The table below lists the mean nearest-neighbour distance, effective electron mass and band gap of 7 crystals that contain boron. All values were calculated with LDA in the unnamed plane-wave code.

```
crystal  structure  mean nearest-neighbour distance (Å)  electron mass (mₑ)  band gap (eV)
BN        wurtzite                               1.5483               0.407           4.93
AlB3N4       P-6m2                               1.5501               0.791           2.81
B4PN3           Cm                               1.6141               0.426           0.99
Ga2BP3          Cc                               2.0845               0.288           0.95
AlB3P4       P-43m                               2.0360               0.333           0.80
AlB3P4       P-6m2                               1.9697               0.299           0.45
AlB3As4      P-6m2                               2.0541               0.306           0.39
```

It can be seen that mean nearest-neighbour distance and effective electron mass mostly run in opposite directions: the crystals with a larger mean nearest-neighbour distance usually have a smaller effective electron mass. The trend does not hold everywhere. Compared with BN, AlB3N4 has a larger mean nearest-neighbour distance (1.5501 Å against 1.5483 Å), but its effective electron mass is larger (0.791 mₑ against 0.407 mₑ). The table can be split into the 3 crystals that contain nitrogen and the rest. The mean effective electron mass is 0.541 mₑ for the first group and 0.306 mₑ for the second.